We take 10 crystals that contain chlorine and compare their minimum direct gaps, calculated with r2SCAN using Quantum ESPRESSO. Structure relaxation was done first, with PBE, and the values here build on those structures. Unlike the other columns, the mean atomic mass is fixed by the formula rather than calculated.

```
crystal   structure  minimum direct gap (eV)  mean atomic mass (u)
CaClF        P4/nmm                      6.4                  31.5
LaCl3        P6_3/m                      5.1                  61.3
SrClF        P4/nmm                      6.6                  47.4
SrCl2      fluorite                      6.1                  52.8
Na3ClO        Pm-3m                      2.5                  24.1
BaClF        P4/nmm                      6.0                  63.9
Mn2PCl         R-3m                      2.3                  44.1
K3BrCl2       P-3m1                      5.3                  44.7
Cs2PdCl4     P4/mmm                      1.9                  73.4
KCl       rock salt                      5.6                  37.3
```

Looking at minimum direct gap, the range runs from 1.9 eV for Cs2PdCl4 up to 6.6 eV for SrClF. There is no clear pattern between minimum direct gap and mean atomic mass across these crystals. For the 3 crystals that contain fluorine, the mean minimum direct gap comes to 6.3 eV. The others average 4.1 eV. Here only one element changes, down a group, but the minimum direct gap neither rises nor falls all the way: CaClF 6.4 eV, SrClF 6.6 eV, BaClF 6.0 eV.